For this part of the report we calculated the Fermi velocity and formation energy of 9 crystals that contain silicon using PBEsol in ABINIT 10.8.3, and the results are collected in the table.

```
crystal             mean Fermi velocity (×10⁵ m/s)  formation energy (eV/atom)
VSiSnC (P3m1)                                2.364                      0.7363
SiSnPbC (P3m1)                               7.839                      0.6314
TaSiGe2 (R3m)                                2.901                      0.6170
SnGeSiC (Pmm2)                               8.273                      0.4122
CoSi (zinc blende)                           5.822                      0.3928
FeSi (P6_3/mmc)                              2.717                      0.2323
FeSi (rock salt)                             2.570                      0.2057
TiTaSi (P3m1)                                3.183                     -0.1187
HfTaSi2 (Immm)                               6.526                     -0.4224
```

The Fermi velocity ranges from 2.364 ×10⁵ m/s for VSiSnC up to 8.273 ×10⁵ m/s for SnGeSiC. Comparing the formation energy with the Fermi velocity does not show a clear pattern for these crystals. The 3 crystals that contain carbon have a mean Fermi velocity of 6.159 ×10⁵ m/s, compared with 3.953 ×10⁵ m/s for the others.